Computed ionisation energy and minimum direct gap of selected films with (100) faces

The calculations used r2SCAN as implemented in GPAW. They were carried out for 14 films with (100) faces. The table gives the resulting ionisation energy and minimum direct gap.

```
crystal         crystal structure             film  ionisation energy (eV)  minimum direct gap (eV)
CuBiSeO(100)               P4/nmm            7.8 Å                   4.333                    0.746
In3SbAsP(100)                Imm2           10.9 Å                   4.864                    0.778
B2Te5(100)                   I4/m           11.5 Å                   5.291                    0.869
Mg2SeS(100)                  Pmmn            5.6 Å                   4.831                    1.034
SiGe(100)                    Ama2  7.8 Å, H-capped                   4.721                    1.395
Al2Ga3Sb5(100)               Imm2            4.3 Å                   5.190                    1.594
TlS(100)                   I4/mcm            3.8 Å                   5.713                    1.596
Al2PN(100)                  P-4m2            8.9 Å                   4.913                    1.607
Cs2S3(100)                 Cmc2_1            7.6 Å                   4.274                    2.042
GeSnO4(100)                 I-4m2            7.8 Å                   7.021                    2.513
GeO2(100)                    Pbcn            8.6 Å                   8.784                    2.570
HfO2(100)                    C2/m           18.9 Å                   5.917                    4.201
Al2O3(100)                   C2/m           11.6 Å                   7.227                    5.464
NaBF4(100)                   Cmcm            6.8 Å                   9.897                    9.000
```

The table shows a tendency. A higher ionisation energy usually comes with a larger minimum direct gap. B2Te5(100) does not fit this pattern when set beside Cs2S3(100). Its ionisation energy is higher, 5.291 eV against 4.274 eV. Its minimum direct gap is smaller, 0.869 eV against 2.042 eV. NaBF4(100) has the largest minimum direct gap of the table, 9.000 eV. CuBiSeO(100) has the smallest, 0.746 eV.